The table lists distance to the site's neighbours and change in volume per atom for 13 nitrogen-doped crystals. All values were calculated with rev-vdW-DF2 in VASP 6.6.1.

| crystal | crystal structure | defect | mean distance to neighbours (Å) | change in volume (%) |
|---|---|---|---|---|
| ZrVSe2S2 | P-3m1 | N-doped, cell of 24 atoms | 2.0595 | -3.442 |
| MoTeS | P6_3mc | N-doped, cell of 24 atoms | 2.0016 | -0.932 |
| SnS2 | CdI2 type | N-doped, cell of 27 atoms | 2.2046 | -1.457 |
| C | P6_3/mmc | N-doped, cell of 36 atoms | 1.4120 | -0.254 |
| WMoO6 | Pm | N-doped, cell of 32 atoms | 1.9714 | 0.619 |
| ZnSnPb2O5 | P3m1 | N-doped, cell of 36 atoms | 2.1703 | -1.644 |
| PdPtSe3S | P2_1 | N-doped, cell of 24 atoms | 2.0524 | -5.460 |
| WTeS | P-6m2 | N-doped, cell of 24 atoms | 2.0504 | -1.695 |
| TiMoTe2S2 | P-6m2 | N-doped, cell of 24 atoms | 2.0355 | -2.445 |
| WMoTe2S2 | P3m1 | N-doped, cell of 24 atoms | 2.0006 | -0.865 |
| W2Se3S | P3m1 | N-doped, cell of 24 atoms | 2.0166 | -1.607 |
| CrWSe2S2 | P3m1 | N-doped, cell of 24 atoms | 1.8765 | -1.300 |
| TaWS4 | P-3m1 | N-doped, cell of 36 atoms | 2.0309 | -0.414 |

- Crystals with a larger change in volume per atom mostly have a smaller distance to the site's neighbours.
- Compare N-doped SnS2 with N-doped TiMoTe2S2. N-doped SnS2 has the larger change in volume per atom, -1.457 % against -2.445 %, and still its distance to the site's neighbours of 2.2046 Å is larger than the 2.0355 Å of N-doped TiMoTe2S2.
- The change in volume per atom is largest for N-doped WMoO6 and smallest for N-doped PdPtSe3S, at 0.619 % and -5.460 % respectively.